### Carbon interstitials: density of states near the Fermi level and maximum shift of a host atom

Each row gives the calculated density of states near the Fermi level and maximum shift of a host atom of one of 12 carbon interstitials (PBE, VASP).

```json
[
  {"crystal": "NbMoN2", "crystal structure": "P-6m2", "defect": "C interstitial, cell of 37 atoms", "DOS within 0.4 eV of the Fermi level (states/eV per atom)": 0.447, "max. shift of a host atom (Å)": 0.63},
  {"crystal": "YB6", "crystal structure": "Pm-3m", "defect": "C interstitial, cell of 29 atoms", "DOS within 0.4 eV of the Fermi level (states/eV per atom)": 0.101, "max. shift of a host atom (Å)": 0.42},
  {"crystal": "MnNi3", "crystal structure": "Cu3Au type", "defect": "C interstitial, cell of 33 atoms", "DOS within 0.4 eV of the Fermi level (states/eV per atom)": 0.875, "max. shift of a host atom (Å)": 0.08},
  {"crystal": "AgPb", "crystal structure": "CsCl type", "defect": "C interstitial, cell of 33 atoms", "DOS within 0.4 eV of the Fermi level (states/eV per atom)": 0.410, "max. shift of a host atom (Å)": 0.38},
  {"crystal": "Zr3O", "crystal structure": "P6_322", "defect": "C interstitial, cell of 25 atoms", "DOS within 0.4 eV of the Fermi level (states/eV per atom)": 0.690, "max. shift of a host atom (Å)": 0.05},
  {"crystal": "WB2", "crystal structure": "P6_3/mmc", "defect": "C interstitial, cell of 49 atoms", "DOS within 0.4 eV of the Fermi level (states/eV per atom)": 0.279, "max. shift of a host atom (Å)": 0.77},
  {"crystal": "Nb2AlC", "crystal structure": "P6_3/mmc", "defect": "C interstitial, cell of 33 atoms", "DOS within 0.4 eV of the Fermi level (states/eV per atom)": 0.383, "max. shift of a host atom (Å)": 0.18},
  {"crystal": "Hf3N2", "crystal structure": "R-3m", "defect": "C interstitial, cell of 36 atoms", "DOS within 0.4 eV of the Fermi level (states/eV per atom)": 0.318, "max. shift of a host atom (Å)": 0.09},
  {"crystal": "Zr2HfTiN4", "crystal structure": "R3m", "defect": "C interstitial, cell of 33 atoms", "DOS within 0.4 eV of the Fermi level (states/eV per atom)": 0.328, "max. shift of a host atom (Å)": 1.42},
  {"crystal": "TiVC2", "crystal structure": "R-3m", "defect": "C interstitial, cell of 29 atoms", "DOS within 0.4 eV of the Fermi level (states/eV per atom)": 0.364, "max. shift of a host atom (Å)": 0.48},
  {"crystal": "Ni3Pt", "crystal structure": "Cu3Au type", "defect": "C interstitial, cell of 33 atoms", "DOS within 0.4 eV of the Fermi level (states/eV per atom)": 1.472, "max. shift of a host atom (Å)": 0.06},
  {"crystal": "HfWN2", "crystal structure": "P-6m2", "defect": "C interstitial, cell of 37 atoms", "DOS within 0.4 eV of the Fermi level (states/eV per atom)": 0.218, "max. shift of a host atom (Å)": 0.83}
]
```

In most pairs of crystals, the one with the larger maximum shift of a host atom has the lower density of states near the Fermi level. The C interstitial in NbMoN2 goes against this: its maximum shift of a host atom is larger than that of the C interstitial in Hf3N2 (0.63 Å against 0.09 Å), yet its density of states near the Fermi level is higher (0.447 states/eV per atom against 0.318 states/eV per atom). At the extremes of density of states near the Fermi level stand the C interstitial in Ni3Pt with 1.472 states/eV per atom and the C interstitial in YB6 with 0.101 states/eV per atom.